**Crystals of space group P-4m2 that contain arsenic: density and mean nearest-neighbour distance**

The rows hold 9 crystals of space group P-4m2 that contain arsenic. Their density and mean nearest-neighbour distance are calculated values, obtained with WC in SIESTA 5.4.2. Mean atomic mass comes from the formula alone, not from the calculations.

```
crystal   density (g/cm³)  mean atomic mass (u)  mean nearest-neighbour distance (Å)
B2AsN                 4.8                    28                               1.7797
B2SbAs                5.6                    55                               2.1587
Ni2AsBr               6.3                    68                               2.3120
NiCu3As2              8.2                    67                               2.4540
Cu3PdAs2              8.5                    74                               2.4892
Cu3AuAs2              9.7                    90                               2.5117
In2AsP                5.1                    84                               2.5928
In2SbAs               5.5                   107                               2.7316
In4Sb3As              5.6                   112                               2.7731
```

At the top for mean nearest-neighbour distance stands In4Sb3As, with 2.7731 Å. At the bottom stands B2AsN, with 1.7797 Å. Where the mean atomic mass is higher, the mean nearest-neighbour distance is mostly larger too. Exceptions exist. Take Ni2AsBr: its mean atomic mass, 68 u, is higher than that of NiCu3As2, 67 u. Yet its mean nearest-neighbour distance, 2.3120 Å, is smaller than that of NiCu3As2, 2.4540 Å.